# Crystals that contain nitrogen: estimated Vickers hardness, density, elastic constant C33 and bulk modulus

The table below lists the estimated Vickers hardness, density, elastic constant C33 and bulk modulus of 10 crystals that contain nitrogen, all calculated with PET-OMat-S+D3(BJ) in UPET.

```
crystal     structure  estimated Vickers hardness (GPa)  density (g/cm³)  C33 (GPa)  bulk modulus (GPa)
Al2GaP2N         P3m1                              7.73            3.292      229.3               100.8
Al2PN             R3m                              9.18            2.778      276.2               116.5
GaInN2           P3m1                             11.57            6.485      298.7               143.3
AlGa2In3N6       P3m1                             10.77            6.146      303.6               148.5
Ga2InN3          P3m1                             12.58            6.361      333.9               151.6
AlN          wurtzite                             18.66            3.271      369.0               195.8
AlGa2BN4        P-42m                             21.33            5.024      322.0               218.6
SiGe5N8          R-3m                             28.00            6.154      566.3               227.0
Si5CN8            I-4                             26.71            3.522      439.3               273.6
BN           wurtzite                             58.51            3.509     1074.8               378.2
```

The highest elastic constant C33 belongs to BN (1074.8 GPa), the lowest to Al2GaP2N (229.3 GPa). As a rule, though with exceptions, the bulk modulus is higher where the elastic constant C33 is higher. Ga2InN3 and AlGa2BN4 go against this. Ga2InN3 has the higher elastic constant C33 of the two (333.9 GPa against 322.0 GPa), yet its bulk modulus is lower: 151.6 GPa against 218.6 GPa. The 5 crystals that contain gallium have a mean elastic constant C33 of 297.5 GPa, the others one of 545.1 GPa.